The table lists the density, volume per atom and formation energy of 10 crystals of three elements. All values were calculated with PBE in VASP.

| crystal | density (g/cm³) | volume per atom (Å³) | formation energy (eV/atom) |
|---|---|---|---|
| Ca2Pt3O8 (R-3m) | 7.44 | 13.6 | -1.407 |
| HfMoC2 (P4/mmm) | 10.90 | 11.4 | -0.435 |
| VSi2C3 (P3m1) | 3.66 | 10.8 | -0.108 |
| Zr5NbN6 (P-3m1) | 7.37 | 11.9 | -1.637 |
| In2AuSb2 (P-3m1) | 8.64 | 25.8 | 0.101 |
| Si5Ge2C3 (Imm2) | 3.91 | 13.7 | 0.131 |
| Al2SbP (R-3m) | 4.31 | 19.9 | -0.140 |
| ReMoO6 (P4/nmm) | 5.66 | 13.9 | -1.773 |
| LuNbO4 (P2/c) | 7.72 | 11.9 | -3.221 |
| Ca3MgF8 (Cmmm) | 3.14 | 13.1 | -3.766 |

The table shows no clear relation between the volume per atom and the formation energy. The volume per atom is almost equal for Si5Ge2C3 (13.7 Å³) and ReMoO6 (13.9 Å³). The formation energy is not: 0.131 eV/atom for Si5Ge2C3, -1.773 eV/atom for ReMoO6.